Effective hole mass and minimum direct gap of crystals that contain selenium

This table contains 7 crystals that contain selenium. Their effective hole mass and minimum direct gap were not taken from experiment but calculated with GLLB-SC in GPAW 26.7.0. The geometries are those obtained from an earlier relaxation with HSE06+D3. Unlike the other columns, the mean atomic mass is determined by the composition alone and does not come from the calculations.

| crystal | hole mass (mₑ) | mean atomic mass (u) | minimum direct gap (eV) |
|---|---|---|---|
| Bi4P2Se3 (P-3m1) | 0.37 | 126 | 0.8 |
| Bi4Sb2Se3 (P-3m1) | 0.19 | 146 | 1.1 |
| GaSe (P-6m2) | 0.38 | 74 | 1.8 |
| HfSe2 (CdI2 type) | 0.29 | 112 | 2.2 |
| PH2SeC8F3 (P-1) | 2.77 | 18 | 2.4 |
| H3SeC4 (P2_1/c) | 3.75 | 16 | 3.8 |
| SeCO (R3m) | 2.94 | 36 | 6.5 |

The largest minimum direct gap in the table is found for SeCO (6.5 eV), the smallest for Bi4P2Se3 (0.8 eV). In general, a higher mean atomic mass goes with a smaller minimum direct gap in this table, although the relation does not hold for every pair. One deviation is found for Bi4Sb2Se3 and Bi4P2Se3. The mean atomic mass is 146 u for Bi4Sb2Se3 and 126 u for Bi4P2Se3, while the minimum direct gap is 1.1 eV and 0.8 eV, so the minimum direct gap of Bi4Sb2Se3 is larger despite its higher mean atomic mass. The average minimum direct gap differs between the 3 crystals that contain carbon (4.2 eV) and the rest of the table (1.5 eV).